This table holds 8 crystals of space group P3m1. Its columns give the maximum zone-centre phonon frequency without LO shift, minimum direct gap and volume per atom. All values came from PBEsol calculations in VASP.

| crystal | max. phonon at Γ, no LO shift (cm⁻¹) | minimum direct gap (eV) | volume per atom (Å³) |
|---|---|---|---|
| ScB3N4 | 1133 | 1.86 | 7.57 |
| YGa2N3 | 698 | 1.44 | 13.40 |
| LiCuHBr | 938 | 1.56 | 14.44 |
| CaZn2SeS2 | 351 | 1.59 | 23.60 |
| ZnBeCdTe3 | 465 | 1.15 | 27.94 |
| Zn5PbTe5S | 293 | 0.48 | 28.62 |
| BeCd5Te4Se2 | 454 | 0.25 | 30.13 |
| Pb2TeSe | 121 | 0.84 | 38.65 |

A higher maximum zone-centre phonon frequency without LO shift generally went with a smaller volume per atom. This was a tendency, not a strict rule. The tendency failed for LiCuHBr and YGa2N3. LiCuHBr had a higher maximum zone-centre phonon frequency without LO shift (938 cm⁻¹ against 698 cm⁻¹). But its volume per atom of 14.44 Å³ was larger than the 13.40 Å³ of YGa2N3.

Of all the crystals, Pb2TeSe reached the largest volume per atom: 38.65 Å³. ScB3N4 had the smallest volume per atom: 7.57 Å³. The 4 crystals that contain tellurium had a mean volume per atom of 31.34 Å³. The others averaged 14.75 Å³.